### Films with (0001) faces that contain lead and their calculated mean nearest-neighbour distance and density of states near the Fermi level

Listed below are the mean nearest-neighbour distance and density of states near the Fermi level of 9 films with (0001) faces that contain lead, as calculated in VASP with PBEsol.

| crystal | crystal structure | film | mean nearest-neighbour distance (Å) | DOS within 0.2 eV of the Fermi level (states/eV per atom) |
|---|---|---|---|---|
| Sn2Pb3(0001) | – | 15 Å, Sn at the surface | 3.34 | 0.642 |
| Ti3Pb(0001) | P6_3/mmc | 9.5 Å | 2.78 | 1.540 |
| Ti6SnPb(0001) | – | 10 Å, Sn at the surface | 2.78 | 1.268 |
| Ti6AlPb(0001) | – | 10 Å, Al at the surface | 2.75 | 1.345 |
| Ti6InPb(0001) | – | 10 Å, In at the surface | 2.78 | 1.311 |
| Ge2Pb3(0001) | – | 15 Å, Ge at the surface | 3.12 | 0.544 |
| Pb3Sb2(0001) | – | 15 Å, Sb at the surface | 3.31 | 0.628 |
| WPb2(0001) | P6_222 | 7.6 Å | 2.88 | 1.256 |
| Pb(0001) | hcp | 17.9 Å | 3.42 | 0.502 |

- Of the crystals in the table, Ti3Pb(0001) has the highest density of states near the Fermi level (1.540 states/eV per atom) and Pb(0001) the lowest (0.502 states/eV per atom).
- A tendency can be observed for the mean nearest-neighbour distance to be smaller in crystals whose density of states near the Fermi level is higher, though not without exceptions.
- The tendency does not hold for Sn2Pb3(0001) and Ge2Pb3(0001). The density of states near the Fermi level is 0.642 states/eV per atom for Sn2Pb3(0001) and 0.544 states/eV per atom for Ge2Pb3(0001), but the mean nearest-neighbour distance of Sn2Pb3(0001), 3.34 Å, is larger than the 3.12 Å of Ge2Pb3(0001).